Listed are 8 crystals of space group Pmmn and their band gap, volume per atom and lattice parameter b. The calculations used PBE+D3(BJ) and were carried out in Quantum ESPRESSO 7.5.

```
crystal  band gap (eV)  volume per atom (Å³)   b (Å)
GaSBr              1.5                  22.9  5.0495
CuBiSe2            0.0                  23.0  4.1451
InClO              2.4                  19.7  4.1053
InBrO              2.1                  21.5  4.0780
CuTe               0.0                  21.2  3.9800
AlOF               5.5                  10.2  3.6705
AlIO               2.1                  19.1  3.6521
AlClO              5.7                  15.0  3.6424
```

CuBiSe2 has the largest volume per atom in the table, 23.0 Å³. The smallest volume per atom belongs to AlOF, at 10.2 Å³. As a rule here, the lattice parameter b is larger in crystals whose volume per atom is larger. Not every crystal fits. CuBiSe2 has the larger volume per atom (23.0 Å³, against 22.9 Å³ for GaSBr) but the smaller lattice parameter b (4.1451 Å, against 5.0495 Å). The mean volume per atom is 14.8 Å³ for the 3 crystals that contain aluminium and 21.7 Å³ for all others.